**Extinction coefficient at 589 nm, refractive index at 589 nm and refractive index at 193 nm across crystals that contain molybdenum, as calculated**

The extinction coefficient at 589 nm, refractive index at 589 nm and refractive index at 193 nm shown for these 6 crystals that contain molybdenum are calculated values, obtained with r2SCAN (shifted to the HSE06 gap) in VASP.

| crystal | structure | extinction coefficient at 589 nm | refractive index at 589 nm | refractive index at 193 nm |
|---|---|---|---|---|
| MoSi2 | P6_222 | 1.40 | 6.087 | 3.09 |
| Mo3Si4Ge2 | C2 | 2.12 | 5.974 | 2.93 |
| Mo3SiGe5 | C2 | 2.86 | 5.457 | 2.71 |
| Ta2MoO8 | Cmm2 | 0.00 | 2.383 | 2.10 |
| Nb2MoO8 | Cmm2 | 0.00 | 2.395 | 2.08 |
| V2MoO8 | Cmm2 | 0.00 | 2.549 | 1.74 |

Of all the crystals listed, MoSi2 has the highest refractive index at 589 nm (6.087) and Ta2MoO8 the lowest refractive index at 589 nm (2.383). A higher refractive index at 193 nm generally goes with a higher refractive index at 589 nm here, although individual crystals may not follow it. One pair that goes against it is Ta2MoO8 and V2MoO8. Although Ta2MoO8 has the higher refractive index at 193 nm, 2.10 compared with 1.74, its refractive index at 589 nm of 2.383 is lower than the 2.549 of V2MoO8. Averaged over the 3 crystals that contain oxygen, the refractive index at 589 nm comes to 2.442. For the others it is 5.839.